## Densities of states near the Fermi level of crystals that contain arsenic

The rows hold 15 crystals that contain arsenic. Their densities of states near the Fermi level are calculated values, obtained with LDA in VASP. The structures were relaxed beforehand with r2SCAN. The mean atomic mass was not computed. It is read off the chemical formula.

<table>
<tr><th>crystal</th><th>structure</th><th>DOS within 0.2 eV of the Fermi level (states/eV per atom)</th><th>mean atomic mass (u)</th></tr>
<tr><td>Al3AsP2</td><td>P-3m1</td><td>0.310</td><td>36.3</td></tr>
<tr><td>AlGaAsN</td><td>P3m1</td><td>0.077</td><td>46.4</td></tr>
<tr><td>Sr2Ti2As2OF2</td><td>I4/mmm</td><td>0.431</td><td>52.8</td></tr>
<tr><td>MoAsP</td><td>Cmc2_1</td><td>0.182</td><td>67.3</td></tr>
<tr><td>Nb2BAs</td><td>P6_3/mmc</td><td>0.311</td><td>67.9</td></tr>
<tr><td>SrCuAs</td><td>P6_3/mmc</td><td>0.105</td><td>75.4</td></tr>
<tr><td>In3AsPN</td><td>P3m1</td><td>0.115</td><td>77.4</td></tr>
<tr><td>In5As2PN2</td><td>R3m</td><td>0.121</td><td>78.3</td></tr>
<tr><td>Nb2GeAs</td><td>P6_3/mmc</td><td>0.562</td><td>83.3</td></tr>
<tr><td>Ga2SbAs</td><td>P3m1</td><td>0.038</td><td>84.0</td></tr>
<tr><td>MoAs</td><td>Pnma</td><td>0.610</td><td>85.4</td></tr>
<tr><td>MoAs</td><td>P6_3/mmc</td><td>0.509</td><td>85.4</td></tr>
<tr><td>SrPd2As2</td><td>I4/mmm</td><td>0.394</td><td>90.1</td></tr>
<tr><td>Ga2In2Sb3As</td><td>R3m</td><td>0.079</td><td>101.2</td></tr>
<tr><td>WAs2</td><td>Cmc2_1</td><td>0.216</td><td>111.2</td></tr>
</table>

No crystal in the table exceeds MoAs (Pnma) in density of states near the Fermi level, at 0.610 states/eV per atom. None falls below Ga2SbAs, at 0.038 states/eV per atom. Here the mean atomic mass of a crystal does not help to predict its density of states near the Fermi level.

The crystals that contain gallium, 3 of them, have a mean density of states near the Fermi level of 0.065 states/eV per atom. For those that do not, it is 0.322 states/eV per atom. Ga2SbAs and MoAs (Pnma) match in mean atomic mass (84.0 u, 85.4 u) but not in density of states near the Fermi level (0.038 states/eV per atom, 0.610 states/eV per atom).